### Computed density, elastic constant C33 and minimum optical phonon frequency across crystals of two elements

The table below lists density, elastic constant C33 and minimum optical phonon frequency for 8 crystals of two elements. All values were calculated with LDA in the unnamed plane-wave code.

| crystal | structure | density (g/cm³) | C33 (GPa) | min. optical phonon at Γ (cm⁻¹) |
|---|---|---|---|---|
| WN | WC type | 16.613 | 783 | 491.69 |
| TiCu | WC type | 7.018 | 287 | 125.81 |
| Si3Ge | P-4m2 | 3.221 | 151 | 116.98 |
| TaCu | WC type | 13.969 | 329 | 116.20 |
| Sc4C3 | R-3m | 3.362 | 192 | 99.85 |
| Si11Ge | R3 | 2.660 | 214 | 88.10 |
| Cu4Pt | R-3m | 12.497 | 338 | 57.59 |
| Tl4C3 | R-3m | 11.046 | 118 | 32.44 |

As a general tendency, the elastic constant C33 is higher in crystals whose density is higher. The trend does not hold for Tl4C3 and Si11Ge. Although Tl4C3 has the higher density (11.046 g/cm³ versus 2.660 g/cm³), its elastic constant C33 of 118 GPa is lower than the 214 GPa of Si11Ge. Among these crystals, WN has the highest elastic constant C33 (783 GPa) and Tl4C3 the lowest (118 GPa).